**Table of point defects in crystals that contain boron with density of states near the Fermi level and substitution energy**

For 9 point defects in crystals that contain boron I calculated the density of states near the Fermi level and substitution energy with PBEsol, using GPAW 26.7.0, and collected the results in the table below.

| crystal | crystal structure | defect | DOS within 0.4 eV of the Fermi level (states/eV per atom) | substitution energy (eV) |
|---|---|---|---|---|
| Sc3B5As8 | Pm | Se-doped, cell of 32 atoms | 0.29 | -0.561 |
| CrFeB4 | P-6m2 | Co-doped, cell of 24 atoms | 0.48 | 0.325 |
| AlBSb2 | P3m1 | Te-doped, cell of 36 atoms | 0.17 | 0.826 |
| RuB2 | Pmmn | N-doped, cell of 24 atoms | 0.27 | 1.269 |
| MgScB4 | Pmmm | Cu-doped, cell of 24 atoms | 0.21 | 1.284 |
| HfB2 | P6/mmm | V-doped, cell of 24 atoms | 0.17 | 1.595 |
| OsB2 | Pmmn | Pt-doped, cell of 24 atoms | 0.27 | 1.722 |
| InB2AsP2 | I-4m2 | Te-doped, cell of 30 atoms | 0.15 | 1.835 |
| LaB6 | Pm-3m | Zr-doped, cell of 28 atoms | 0.14 | 3.149 |

Of all the entries, Se-doped Sc3B5As8 has the lowest substitution energy (-0.561 eV), while Zr-doped LaB6 has the highest (3.149 eV). There is a general tendency for the density of states near the Fermi level to be lower when the substitution energy is higher, but it is a tendency, not a strict rule. For Pt-doped OsB2 and Te-doped AlBSb2, the substitution energy is 1.722 eV and 0.826 eV, and the density of states near the Fermi level is 0.27 states/eV per atom and 0.17 states/eV per atom. Here the crystal with the higher substitution energy has the higher density of states near the Fermi level, against the tendency.

These are neutral defects, with energies given for exchange of atoms with the pure elements.